**Calculated formation energy, density and volume per atom for crystals of two elements**

This table holds formation energy, density and volume per atom for 11 crystals of two elements. The values come from r2SCAN+D3(BJ)-ATM calculations run in the unnamed plane-wave code.

| crystal | formation energy (eV/atom) | density (g/cm³) | volume per atom (Å³) |
|---|---|---|---|
| PdPt (R-3m) | −0.048 | 16.7 | 14.950 |
| AuPd (R-3m) | −0.076 | 15.7 | 16.059 |
| InAu (NiAs type) | −0.271 | 11.7 | 22.075 |
| AuSn (NiAs type) | −0.141 | 11.5 | 22.732 |
| AgPd (R-3m) | −0.081 | 11.3 | 15.778 |
| CuPd (R-3m) | −0.074 | 10.6 | 13.261 |
| ThCd2 (P6/mmm) | −0.212 | 10.1 | 25.056 |
| SnO2 (fluorite) | −1.644 | 7.7 | 10.783 |
| CeO2 (fluorite) | −3.742 | 7.2 | 13.324 |
| SnO2 (P3_221) | −1.474 | 5.2 | 16.046 |
| SiO2 (P3_221) | −3.039 | 2.7 | 12.388 |

Of all entries, PdPt has the highest formation energy (−0.048 eV/atom) and CeO2 the lowest formation energy (−3.742 eV/atom). In most pairs, the crystal with the higher density also has the higher formation energy. Compare InAu with CuPd. With 11.7 g/cm³, InAu has a higher density than CuPd (10.6 g/cm³), and still its formation energy of −0.271 eV/atom is lower than that of CuPd, which is −0.074 eV/atom. Replacing one element by its heavier group neighbours, as in CuPd −0.074 eV/atom, AgPd −0.081 eV/atom, AuPd −0.076 eV/atom, moves the formation energy in both directions.